### Calculated density, Poisson's ratio, longitudinal speed of sound and mean nearest-neighbour distance of crystals that contain oxygen

Listed below are the density, Poisson's ratio, longitudinal speed of sound and mean nearest-neighbour distance of 6 crystals that contain oxygen, as calculated with PET-OMat-S+D3(BJ) in UPET 0.3.1.

```json
[
  {"crystal": "Na2GaCoO4 (C2/m)", "density (g/cm³)": 5.0, "Poisson's ratio": 0.234, "longitudinal speed of sound (km/s)": 6.949, "mean nearest-neighbour distance (Å)": 2.05},
  {"crystal": "SrBiBrO2 (Cmcm)", "density (g/cm³)": 6.5, "Poisson's ratio": 0.227, "longitudinal speed of sound (km/s)": 3.611, "mean nearest-neighbour distance (Å)": 2.50},
  {"crystal": "MgVO3 (Cmcm)", "density (g/cm³)": 2.9, "Poisson's ratio": 0.373, "longitudinal speed of sound (km/s)": 7.343, "mean nearest-neighbour distance (Å)": 1.85},
  {"crystal": "HfTi2VO8 (Cm)", "density (g/cm³)": 5.0, "Poisson's ratio": 0.360, "longitudinal speed of sound (km/s)": 6.865, "mean nearest-neighbour distance (Å)": 1.88},
  {"crystal": "Al6TeO12 (R-3)", "density (g/cm³)": 4.6, "Poisson's ratio": 0.278, "longitudinal speed of sound (km/s)": 9.003, "mean nearest-neighbour distance (Å)": 1.88},
  {"crystal": "NbCrO4 (Cmcm)", "density (g/cm³)": 4.5, "Poisson's ratio": 0.237, "longitudinal speed of sound (km/s)": 6.036, "mean nearest-neighbour distance (Å)": 1.89}
]
```

Of all entries, SrBiBrO2 has the highest density (6.5 g/cm³) and MgVO3 the lowest (2.9 g/cm³). Across the table, a larger mean nearest-neighbour distance is mostly found in crystals whose density is higher. One exception is HfTi2VO8: its density is higher than that of NbCrO4 (5.0 g/cm³ against 4.5 g/cm³), yet its mean nearest-neighbour distance is smaller, at 1.88 Å against 1.89 Å.